Calculations with SevenNet-l3i5 in SevenNet give the minimum optical phonon frequency, maximum zone-centre phonon frequency without LO shift, mean nearest-neighbour distance and longitudinal speed of sound for the 16 crystals that contain zinc in the table below.

```
crystal               min. optical phonon at Γ (cm⁻¹)  max. phonon at Γ, no LO shift (cm⁻¹)  mean nearest-neighbour distance (Å)  longitudinal speed of sound (km/s)
MgZnCd2Te4 (P3m1)                                  24                                231.67                                2.789                                3.23
BaSrZnP2 (Cmc2_1)                                  54                                252.63                                2.751                                4.07
ZnHg4Te4Se (I-4)                                   22                                162.31                                2.713                                2.78
Mg2ZnCdS4 (P4/mmm)                                -82                                262.06                                2.646                                5.54
Li2Zn2AgAu (P-6m2)                                -36                                397.87                                2.609                                3.24
Zn6Te4SeS (P3)                                     43                                276.59                                2.518                                3.76
ZnCdHgS3 (Imm2)                                    33                                281.28                                2.478                                3.83
Zn2Cd2SeS3 (Cm)                                    44                                292.60                                2.430                                4.19
La2TiZnO6 (Fm-3m)                                -245                                790.92                                2.116                                6.09
ZnNiB (Pmn2_1)                                     95                                561.77                                2.094                                6.06
Na2ZnGeO4 (C2/m)                                  139                                569.82                                2.074                                6.24
ZnSnO3 (R32)                                       80                                621.24                                2.058                                5.78
Hf2ZnO5 (Cmcm)                                     31                                705.79                                2.023                                5.39
ScZn2InO5 (P6_3/mmc)                               39                                606.37                                2.023                                6.20
Mg2ZnCdO4 (Pm)                                     82                                565.53                                2.016                                5.92
Zn3Ga2O6 (R3m)                                     54                                609.40                                1.980                                6.18
```

- The longitudinal speed of sound is highest for Na2ZnGeO4, at 6.24 km/s, and lowest for ZnHg4Te4Se, at 2.78 km/s.
- As a rule of thumb, a larger mean nearest-neighbour distance goes with a lower longitudinal speed of sound in this table, with some exceptions.
- One exception: La2TiZnO6 has a larger mean nearest-neighbour distance than Hf2ZnO5 (2.116 Å against 2.023 Å), while its longitudinal speed of sound is higher (6.09 km/s against 5.39 km/s).
- The same kind of exception appears with Na2ZnGeO4 and Mg2ZnCdO4. Here Na2ZnGeO4 is the one with the larger mean nearest-neighbour distance, 2.074 Å as opposed to 2.016 Å, yet the longitudinal speed of sound of Na2ZnGeO4, 6.24 km/s, is higher than the 5.92 km/s found for Mg2ZnCdO4.
- Splitting the table in two, we find a mean longitudinal speed of sound of 3.26 km/s for the 3 crystals that contain tellurium and of 5.29 km/s for the rest.

A negative phonon frequency in a table like this one is the usual way of writing an imaginary frequency. Such a frequency indicates that the structure is unstable in the form in which it was computed. Keep in mind that such calculations cannot show whether every one of these crystals can be made, and some are known only on paper.